**Comparing minimum direct gaps across crystals that contain nitrogen**

I calculated the minimum direct gaps of 13 crystals that contain nitrogen with PBE. The program used was GPAW. The results are collected in the table. The crystal structures had been relaxed with PBEsol before these calculations. The mean atomic mass column was not calculated. It comes from the formula of each crystal.

\begin{tabular}{lrrr}
\hline
crystal & structure & mean atomic mass (u) & minimum direct gap (eV) \\
\hline
AlNO4 & P2\_1 & 17 & 5.785 \\
AlBN2 & Pmc2\_1 & 16 & 4.630 \\
MgZnSi2N4 & P2\_1 & 25 & 4.065 \\
AlBN2 & R3m & 16 & 3.955 \\
ScAl2GaN4 & Cm & 28 & 3.341 \\
Li4NF & I4\_1/a & 10 & 2.422 \\
ScAlN2 & C2/m & 25 & 1.258 \\
Zr3Ge3N8 & Imm2 & 43 & 1.183 \\
Ge2SnN4 & Cc & 46 & 0.995 \\
GaInN2 & Pmmn & 53 & 0.459 \\
Y2ScAlN4 & Cmmm & 38 & 0.417 \\
YGa2InN4 & P2/m & 50 & 0.357 \\
LuScGaN3 & I4mm & 55 & 0.329 \\
\hline
\end{tabular}

When the minimum direct gap is larger, the mean atomic mass is usually lower. One exception can be seen when AlNO4 is compared with Li4NF. AlNO4 has the larger minimum direct gap, 5.785 eV against 2.422 eV. But its mean atomic mass is higher, 17 u against 10 u.

The tendency also fails for Ge2SnN4 and Y2ScAlN4. Ge2SnN4 has a minimum direct gap of 0.995 eV, while Y2ScAlN4 has 0.417 eV. So Ge2SnN4 has the larger minimum direct gap. Its mean atomic mass is higher, though, with 46 u against 38 u for Y2ScAlN4. Among these crystals, the minimum direct gap is largest for AlNO4, with 5.785 eV. It is smallest for LuScGaN3, with 0.329 eV. The mean minimum direct gap differs between two groups. It is 3.231 eV for the 6 crystals that contain aluminium. It is 1.401 eV for the others.